In this example we look at 8 point defects in crystals that contain indium. For each of them the table gives the change in volume per atom and distance to the site's neighbours, all calculated with PET-MAD-S 1.6 using UPET.

```
crystal,crystal structure,defect,change in volume (%),mean distance to neighbours (Å)
InI,Cmcm,"Cd-doped, cell of 28 atoms",-2.0,3.318
Na3In2Ag,Fd-3m,"Ge-doped, cell of 24 atoms",-1.6,3.109
InAg6Sn,P4/mmm,"As-doped, cell of 32 atoms",-0.7,2.955
In2CO,P-6m2,"As-doped, cell of 32 atoms",4.3,2.561
YInN2,P4/nmm,"Sn-doped, cell of 32 atoms",0.0,2.286
YSc2InN4,R3m,"12.5% Mg, −2.4% biaxial strain in the (0001) plane",-0.3,2.270
Ga4InAs5,R3m,"C-doped, cell of 30 atoms",-3.9,2.132
AlIn2N3,Cm,16.7% Si,-0.8,1.821
```

For these crystals, the distance to the site's neighbours varies without any clear link to the change in volume per atom. Of all the crystals listed, Cd-doped InI has the largest distance to the site's neighbours (3.318 Å) and AlIn2N3 with 16.7% Si the smallest (1.821 Å). Averaged over the 3 crystals that contain nitrogen, the distance to the site's neighbours is 2.126 Å. For all the other crystals, the average is 2.815 Å.